Calculations with PBEsol in VASP gave the bulk modulus, basal-plane lattice thermal conductivity at 300 K, Debye temperature and Poisson's ratio shown here for 8 crystals of space group I-4m2 that contain arsenic.

| crystal | bulk modulus (GPa) | basal-plane lattice thermal conductivity at 300 K (W/(m K)) | elastic Debye temperature (K) | Poisson's ratio |
|---|---|---|---|---|
| Al3As2N | 94.98 | 18.8 | 444.2 | 0.290 |
| Ga3AsP2 | 79.71 | 40.9 | 394.6 | 0.242 |
| Ga3As2P | 73.99 | 34.5 | 361.6 | 0.241 |
| In2CuAsS2 | 67.06 | 7.1 | 257.4 | 0.336 |
| AlIn2As3 | 60.69 | 16.5 | 271.6 | 0.288 |
| Al2GaSb2As | 58.44 | 23.7 | 295.3 | 0.265 |
| In2CuAsTe2 | 52.49 | 10.0 | 209.6 | 0.315 |
| Ga2InSb2As | 52.15 | 10.0 | 239.8 | 0.278 |

Crystals with a higher Poisson's ratio tend to have a lower basal-plane lattice thermal conductivity at 300 K. Against the trend, Al3As2N, although its Poisson's ratio (0.290) is higher than that of Ga2InSb2As (0.278), has a basal-plane lattice thermal conductivity at 300 K of 18.8 W/(m K), which is higher than the 10.0 W/(m K) of Ga2InSb2As. The Poisson's ratio is highest for In2CuAsS2 (0.336) and lowest for Ga3As2P (0.241).